Computed elastic constant C12 and longitudinal speed of sound for a set of crystals that contain germanium

This data set lists the elastic constant C12 and longitudinal speed of sound of 16 crystals that contain germanium, all calculated with PET-OMAD-S in UPET 0.3.1.

\begin{tabular}{lrrr}
\hline
crystal & structure & C12 (GPa) & longitudinal speed of sound (km/s) \\
\hline
ZrPd12Si3Ge2 & P-6 & 167.4 & 4.508 \\
HfSi4GeN8 & R3m & 137.3 & 9.079 \\
Si7GeC8 & F-43m & 131.1 & 10.984 \\
ZnGeN2 & R-3m & 124.6 & 6.936 \\
ZrSi4GeN8 & R3m & 124.4 & 10.025 \\
GeC & zinc blende & 111.1 & 7.869 \\
HfTiGe2 & R-3m & 65.6 & 4.645 \\
Nb2Ge2SnC & I-4m2 & 46.3 & 3.917 \\
SiGe7 & P3m1 & 43.7 & 4.990 \\
GePbC2 & P-4m2 & 36.7 & 5.274 \\
Ge2TeS & R-3m & 36.0 & 4.538 \\
SiGe4Sn8Pb3 & P3m1 & 32.9 & 3.285 \\
Ge2SnPb2C & I-4m2 & 30.9 & 3.288 \\
SiGe3S8 & R-3m & 30.6 & 5.585 \\
Ge4TeSe3 & R3m & 24.6 & 3.451 \\
GeSn2Te2Se & P3m1 & 19.8 & 3.203 \\
\hline
\end{tabular}

Looking at the elastic constant C12 and the longitudinal speed of sound side by side, the two tend to increase together: a higher elastic constant C12 mostly comes with a higher longitudinal speed of sound. One departure from this trend is Nb2Ge2SnC: its elastic constant C12 of 46.3 GPa is higher than that of SiGe3S8 (30.6 GPa), yet its longitudinal speed of sound, 3.917 km/s, is lower than the 5.585 km/s of SiGe3S8.

The same kind of departure appears when ZrPd12Si3Ge2 is compared with GeC. The elastic constant C12 of ZrPd12Si3Ge2 is higher, at 167.4 GPa versus 111.1 GPa, while its longitudinal speed of sound is lower, at 4.508 km/s versus 7.869 km/s. The mean elastic constant C12 is 128.8 GPa among the 3 crystals that contain nitrogen and 59.7 GPa among the rest. Of all entries, ZrPd12Si3Ge2 has the highest elastic constant C12, at 167.4 GPa, while GeSn2Te2Se has the lowest elastic constant C12, at 19.8 GPa.